For 16 crystals of two elements, we calculated the minimum direct gaps with MGGAC as implemented in VASP. Before these calculations, the structures were relaxed with r2SCAN+D3(BJ), which is a different method. The column for mean atomic mass is derived from the formula, not from the calculations.

```json
[
  {"crystal": "InTe (P-6m2)", "mean atomic mass (u)": 121.21, "minimum direct gap (eV)": 1.608},
  {"crystal": "InSe (R3m)", "mean atomic mass (u)": 96.90, "minimum direct gap (eV)": 1.615},
  {"crystal": "BiS2 (C2/m)", "mean atomic mass (u)": 91.03, "minimum direct gap (eV)": 1.857},
  {"crystal": "Te2C (rutile)", "mean atomic mass (u)": 89.07, "minimum direct gap (eV)": 1.840},
  {"crystal": "AuCl3 (P2_1/c)", "mean atomic mass (u)": 75.83, "minimum direct gap (eV)": 1.784},
  {"crystal": "InS (P-6m2)", "mean atomic mass (u)": 73.44, "minimum direct gap (eV)": 1.901},
  {"crystal": "Se2C (rutile)", "mean atomic mass (u)": 56.65, "minimum direct gap (eV)": 2.799},
  {"crystal": "AsS2 (C2/m)", "mean atomic mass (u)": 46.35, "minimum direct gap (eV)": 2.016},
  {"crystal": "SnF4 (C2/c)", "mean atomic mass (u)": 38.94, "minimum direct gap (eV)": 4.620},
  {"crystal": "SeO2 (Aea2)", "mean atomic mass (u)": 36.99, "minimum direct gap (eV)": 2.428},
  {"crystal": "PS2 (C2/m)", "mean atomic mass (u)": 31.70, "minimum direct gap (eV)": 2.122},
  {"crystal": "GeF4 (C2/c)", "mean atomic mass (u)": 29.72, "minimum direct gap (eV)": 7.017},
  {"crystal": "CS2 (rutile)", "mean atomic mass (u)": 25.38, "minimum direct gap (eV)": 3.521},
  {"crystal": "SO2 (Aea2)", "mean atomic mass (u)": 21.35, "minimum direct gap (eV)": 3.854},
  {"crystal": "SiF4 (C2/c)", "mean atomic mass (u)": 20.82, "minimum direct gap (eV)": 9.512},
  {"crystal": "CO2 (rutile)", "mean atomic mass (u)": 14.67, "minimum direct gap (eV)": 8.347}
]
```

Crystals with a higher mean atomic mass tend to have a smaller minimum direct gap. BiS2 and AuCl3 run against this tendency. BiS2 has the higher mean atomic mass of the two (91.03 u against 75.83 u), yet its minimum direct gap is larger (1.857 eV against 1.784 eV).

The same kind of deviation occurs for Se2C and PS2. Se2C shows the higher mean atomic mass of the two, 56.65 u compared with 31.70 u. Its minimum direct gap is still larger than that of PS2, 2.799 eV compared with 2.122 eV. The minimum direct gap decreases steadily along the series SiF4 9.512 eV, GeF4 7.017 eV, SnF4 4.620 eV, in which a single element moves down its group.